## Table of volume per atom, bulk modulus, Young's modulus and formation energy for crystals of three elements

The volume per atom, bulk modulus, Young's modulus and formation energy of 20 crystals of three elements are given in the table. All of them were obtained from calculations with PET-OMAD-S in UPET.

```
crystal,structure,volume per atom (Å³),bulk modulus (GPa),Young's modulus (GPa),formation energy (eV/atom)
Li6MgZn,P4/mmm,17.83,20.8,22,-0.0466
Na3Li3Sb2,P-6m2,24.39,21.6,31,-0.4805
In3SbAs2,Cm,30.31,48.2,59,-0.1387
GaInTe2,P4/mmm,26.86,49.7,50,-0.2446
ZnCd3Se4,P-43m,26.60,54.0,49,-0.5852
CdPbSe2,Cm,25.20,56.9,61,-0.4960
BaLaSi4,P6/mmm,22.60,61.0,75,-0.5091
Ga4AsP3,I-42m,20.71,73.7,108,-0.3775
La4PSe3,Pm-3m,27.20,75.4,59,-1.8082
CuSiP2,I-42d,17.46,100.5,47,-0.1462
Ti2GaSi,P6_3/mmc,16.47,103.7,61,-0.3302
Ti5AlSb2,I4/mcm,17.35,115.9,156,-0.5504
Ta2Al5Ag,P4/mmm,16.05,134.3,186,-0.1300
GaB4P5,Cm,12.93,141.2,247,-0.3257
TiPtSi2,Pm,15.14,152.7,144,-0.6150
Nb8As5P3,P1,16.60,164.7,210,-0.8648
Zr4Pt7Ge6,Im-3m,16.52,172.4,116,-0.7912
Ta6AsP5,P-62m,15.68,192.6,281,-0.8410
Sc2ZrB6,R-3m,9.90,194.0,432,-0.9723
ScTaC2,Fd-3m,11.45,224.7,401,-0.7620
```

On the whole, the Young's modulus goes up with the bulk modulus: where the bulk modulus is higher, the Young's modulus is mostly higher too. An example that does not fit is CuSiP2, whose bulk modulus of 100.5 GPa is higher than the 56.9 GPa of CdPbSe2, while its Young's modulus, at 47 GPa, is lower than the 61 GPa of CdPbSe2. The bulk modulus ranges from 20.8 GPa for Li6MgZn up to 224.7 GPa for ScTaC2. Averaged over the 3 crystals that contain tantalum, the bulk modulus is 183.9 GPa. For the remaining crystals the mean is 94.5 GPa.